### Crystals that contain tin and their calculated band gaps

We consider 14 crystals that contain tin. Their band gaps were calculated at the PBE0 level with VASP and are listed in the table. The calculations start from structures that had been relaxed with PBEsol. Only the mean atomic mass is not a computed quantity here, as it is determined by the formula.

```
crystal               mean atomic mass (u)  band gap (eV)
Sn3N4 (P6_3/m)                        58.9          2.071
SnC (P3m1)                            65.4          2.430
Sn3PbO8 (Cmmm)                        57.6          2.464
SnSe2 (I-42d)                         92.2          2.617
SnSe2 (Fdd2)                          92.2          2.672
Ge3Sn3N8 (R3)                         49.0          2.676
Ge3Sn3N8 (P-6)                        49.0          2.813
GeSnO4 (Cmmm)                         42.6          3.559
NaSn2BiO6 (Cmm2)                      56.5          3.719
ZrTiSn2O6 (R3m)                       47.3          3.865
Ba3Ti2SnO9 (P4/mmm)                   51.4          3.953
Cs4TiSnCl12 (P4/mmm)                  62.4          4.440
SnSiO4 (Cmmm)                         35.1          4.805
Ca2TiSnO6 (Fm-3m)                     34.3          5.668
```

The largest band gap in the table belongs to Ca2TiSnO6 (5.668 eV), and the smallest to Sn3N4 (2.071 eV). A larger band gap is mostly accompanied by a lower mean atomic mass in this set, though not in every case. Compared with Ge3Sn3N8 (R3), Cs4TiSnCl12 has a larger band gap (4.440 eV versus 2.676 eV) but a mean atomic mass that is higher (62.4 u versus 49.0 u), contrary to the general tendency. The tendency likewise fails for SnSe2 (Fdd2) and Sn3N4. At 2.672 eV, the band gap of SnSe2 (Fdd2) is larger than the 2.071 eV of Sn3N4, while its mean atomic mass, at 92.2 u, is higher than that of Sn3N4 (58.9 u). A mean band gap of 4.482 eV is found for the 4 crystals that contain titanium, compared with 2.983 eV for the rest.